Calculated mean nearest-neighbour distance, surface energy and band gap of films with (11-20) faces that contain antimony

For each of 9 films with (11-20) faces that contain antimony, the mean nearest-neighbour distance, surface energy and band gap given in the table were obtained from PBE calculations carried out with VASP 6.6.1.

```
crystal             crystal structure    film  mean nearest-neighbour distance (Å)  surface energy (J/m²)  band gap (eV)
Li2TaSbO6(11-20)                  R-3   7.8 Å                                1.929                   1.32           2.05
B3SbP2(11-20)                    P3m1  10.2 Å                                1.989                   1.12           0.00
B2SbP(11-20)                     P3m1   8.7 Å                                2.005                   0.78           0.36
ZnInNiSb(11-20)                  P3m1   4.2 Å                                2.522                   0.70           0.00
Al3In2SbAs4(11-20)                R3m   8.5 Å                                2.525                   0.49           1.12
Al2Ga3Sb5(11-20)                  R3m   4.4 Å                                2.645                   0.39           1.11
CrSb(11-20)                 NiAs type   4.0 Å                                2.703                   0.74           0.00
InAu2SnSb2(11-20)                 R3m   7.3 Å                                2.847                   0.34           0.00
Sb(11-20)                        R-3m   8.7 Å                                2.897                   0.32           0.00
```

Sb(11-20) shows the largest mean nearest-neighbour distance in the set, 2.897 Å, while the smallest mean nearest-neighbour distance, 1.929 Å, is found for Li2TaSbO6(11-20). On the whole, a higher surface energy is accompanied by a smaller mean nearest-neighbour distance. CrSb(11-20) and Al3In2SbAs4(11-20) go against this tendency. CrSb(11-20) has the higher surface energy of the two (0.74 J/m² against 0.49 J/m²). Yet its mean nearest-neighbour distance is larger: 2.703 Å against 2.525 Å.